Net spin moment per atom and work function for a set of films with (010) faces

We report the net spin moment per atom and work function of 6 films with (010) faces, calculated at the PBE level with GPAW.

```
crystal         crystal structure                     film  net moment per atom (μB)  work function (eV)
FeCo2Pt3(010)                C2/m                    5.7 Å                      1.45                5.03
VO2(010)                     Pnma                    3.9 Å                      0.33                5.01
FeCo(010)                    Cmmm                    6.1 Å                      2.26                4.88
FeCoB2(010)                  Amm2                    7.2 Å                      0.42                4.78
Fe3Pd(010)                   Cmmm                    8.4 Å                      2.14                4.68
Fe3Sn2Sb4(010)                  –  10 Å, Sn at the surface                      0.53                4.13
```

Across the set, work function spans 4.13 eV (Fe3Sn2Sb4(010)) to 5.03 eV (FeCo2Pt3(010)). Within this table, net spin moment per atom gives little indication of work function. A mean work function of 4.90 eV is found for the 3 crystals that contain cobalt. The remaining crystals average 4.61 eV.